Calculation setup: optB88-vdW, code SIESTA 5.4.2. The table gives volume per atom and effective electron mass for 9 crystals of three elements.

```
crystal   structure  volume per atom (Å³)  electron mass (mₑ)
HfIN           R-3m                 21.15               1.036
MoTeSe        P-6m2                 24.16               0.744
Ba3SrO4       Pm-3m                 20.49               0.486
Bi2SeS2        P2/m                 27.57               0.145
Hf2TiO6        C222                 22.94               1.429
YIO          P4/nmm                 23.96               1.548
SrSnBr4      P4/nmm                 30.53               0.524
SrH4O3       Pmc2_1                  9.24               0.484
AlGa2As3     P6_3mc                 24.10               0.028
```

Sorted by effective electron mass, the volume per atom values are scattered without a clear pattern. 4 of the crystals contain oxygen. Their mean volume per atom is 19.16 Å³, compared with 25.50 Å³ for the rest. The effective electron mass of Ba3SrO4 (0.486 mₑ) is close to that of SrH4O3 (0.484 mₑ). Their volume per atom values, 20.49 Å³ and 9.24 Å³, are not. The largest volume per atom in the table belongs to SrSnBr4 (30.53 Å³), the smallest to SrH4O3 (9.24 Å³).